The data cover 9 crystals of the Cu3Au type. Their volume per atom and density were computed in VASP at the PBE level. The mean atomic mass is not a result of the calculations. It follows from the formula.

```
crystal  volume per atom (Å³)  density (g/cm³)  mean atomic mass (u)
K3Rh                    37.18             2.46                 55.05
Sc3Ge                   20.66             4.17                 51.87
SrV3                    18.66             5.35                 60.11
NbCd3                   20.05             8.91                107.53
Pb3Cl                   30.31             9.00                164.26
Hf3H                    18.92            11.77                134.12
Ta3Cr                   17.71            13.94                148.71
TlOs3                   16.26            19.79                193.77
HfOs3                   15.69            19.83                187.29
```

Crystals with a larger volume per atom mostly have a lower density. This is a tendency, and exceptions occur. Pb3Cl and SrV3 go against this tendency. Pb3Cl has the larger volume per atom of the two (30.31 Å³ against 18.66 Å³). Yet its density is higher (9.00 g/cm³ against 5.35 g/cm³). A larger volume per atom would lower the density of Pb3Cl. Heavier atoms raise it again. The mean atomic mass is 164.26 u for Pb3Cl and 60.11 u for SrV3. The mass wins, and Pb3Cl is the denser of the two. The largest value of the volume per atom is 37.18 Å³, for K3Rh. The smallest is 15.69 Å³, for HfOs3.